Elemental crystals: volume per atom, density and shortest interatomic distance

The table below lists volume per atom, density and shortest interatomic distance for 9 elemental crystals, calculated with PBE in the unnamed code.

| crystal | volume per atom (Å³) | density (g/cm³) | shortest distance (Å) |
|---|---|---|---|
| Hf (hcp) | 22.55 | 13.2 | 3.139 |
| Fe (diamond) | 14.46 | 6.4 | 2.110 |
| B (Cmce) | 6.38 | 2.8 | 1.762 |
| Sc (hcp) | 24.72 | 3.0 | 3.216 |
| Ce (fcc) | 26.81 | 8.8 | 3.346 |
| Ru (hcp) | 13.78 | 12.2 | 2.661 |
| Zr (hcp) | 23.40 | 6.5 | 3.191 |
| Ir (diamond) | 21.57 | 14.8 | 2.412 |
| C (P4_32_12) | 5.64 | 3.5 | 1.572 |

Shortest interatomic distance is largest for Ce (3.346 Å) and smallest for C (1.572 Å). Volume per atom generally follows shortest interatomic distance: crystals whose shortest interatomic distance is larger mostly have a larger volume per atom. Ru and Fe do not fit this pattern. Shortest interatomic distance is larger for Ru (2.661 Å against 2.110 Å), while its volume per atom is smaller (13.78 Å³ against 14.46 Å³).

PBE typically overestimates volumes slightly, so the resulting densities are slightly low.